**Calculated gap between filled and empty levels and maximum atomic spin moment of point defects in crystals that contain oxygen**

For 10 point defects in crystals that contain oxygen, the gap between filled and empty levels and maximum atomic spin moment below were calculated with r2SCAN in GPAW. The geometries come from an earlier relaxation with another method, PBEsol.

<table>
<tr><th>crystal</th><th>crystal structure</th><th>defect</th><th>gap between filled and empty levels (eV)</th><th>max. spin moment of an atom (μB)</th></tr>
<tr><td>SiO2</td><td>C2</td><td>12.5% Sb</td><td>1.320</td><td>0.2</td></tr>
<tr><td>V2NiTe2O10</td><td>P-1</td><td>O vacancy (next to 1 Te and 2 V), cell of 29 atoms</td><td>1.191</td><td>1.6</td></tr>
<tr><td>Si2N2O</td><td>Cmc2_1</td><td>Cu interstitial, cell of 31 atoms</td><td>0.418</td><td>0.2</td></tr>
<tr><td>LiTaO3</td><td>R3c</td><td>16.7% N</td><td>0.298</td><td>0.3</td></tr>
<tr><td>AlGaO3</td><td>C2/m</td><td>Pb-doped, cell of 30 atoms</td><td>0.022</td><td>0.2</td></tr>
<tr><td>Hf2SiSnO8</td><td>Imm2</td><td>Hf vacancy (site 2 of 2), cell of 23 atoms</td><td>0.000</td><td>0.4</td></tr>
<tr><td>RbYO2</td><td>R-3m</td><td>Ca-doped, cell of 28 atoms</td><td>0.000</td><td>0.1</td></tr>
<tr><td>NiO</td><td>R-3m</td><td>Rh-doped, cell of 28 atoms</td><td>0.000</td><td>1.6</td></tr>
<tr><td>W3MoO12</td><td>P4</td><td>8.33% N</td><td>0.000</td><td>0.3</td></tr>
<tr><td>ZnIn4CdO8</td><td>F-43m</td><td>12.5% N</td><td>0.000</td><td>0.3</td></tr>
</table>

Sorting by gap between filled and empty levels does not sort the crystals by maximum atomic spin moment in any clear way.